# Crystals of space group R3m that contain sulfur: minimum direct gaps

The table lists the minimum direct gaps of 9 crystals of space group R3m that contain sulfur, which we calculate with HSE06 in VASP. Before these calculations, the crystal structures are relaxed with PBE+D3(BJ). Only the mean atomic mass derives from the formula itself, not from the calculations.

```
crystal      minimum direct gap (eV)  mean atomic mass (u)
PtSO                           2.519                  81.0
WS2                            2.421                  82.7
W3MoS8                         2.178                  75.3
WTeS                           2.142                 114.5
In2SeS                         1.227                  85.2
Sb2TeSeS                       0.774                  96.4
Bi2Sb2Te3S3                    0.618                 114.0
Bi4Te3S3                       0.541                 131.5
BiAsTe2S                       0.286                 114.2
```

PtSO has the largest minimum direct gap in the table (2.519 eV), and BiAsTe2S has the smallest minimum direct gap (0.286 eV). The mean atomic mass mostly decreases as the minimum direct gap increases: a larger minimum direct gap usually comes with a lower mean atomic mass. The tendency does not hold for WTeS and Sb2TeSeS. With a minimum direct gap of 2.142 eV, WTeS exceeds Sb2TeSeS (0.774 eV) in this respect, but its mean atomic mass of 114.5 u is higher than that of Sb2TeSeS, which is 96.4 u. The 3 crystals that contain bismuth have a mean minimum direct gap of 0.482 eV, and the others one of 1.877 eV. The mean atomic mass separates W3MoS8 (75.3 u) clearly from WTeS (114.5 u), even though their values of minimum direct gap are nearly equal at 2.178 eV and 2.142 eV.